This table gives calculated values of the lattice parameter c and density for 9 crystals of space group P-62m that contain platinum, obtained with r2SCAN in the unnamed plane-wave code.

```
crystal,c (Å),density (g/cm³)
Pt5Mo,4.570,19.44
ThPtPb,4.367,14.27
PtRu2,4.351,15.62
LaInPt,4.192,10.35
Sc3Al3Ga2Pt,4.113,5.76
Zr3Al3Cu2Pt,4.046,7.38
PdPtSi,3.651,12.66
Pt2Si,3.611,15.89
Pt2Ge,3.563,16.55
```

The density is highest for Pt5Mo (19.44 g/cm³) and lowest for Sc3Al3Ga2Pt (5.76 g/cm³). Here the density and the lattice parameter c do not vary together in any recognizable way.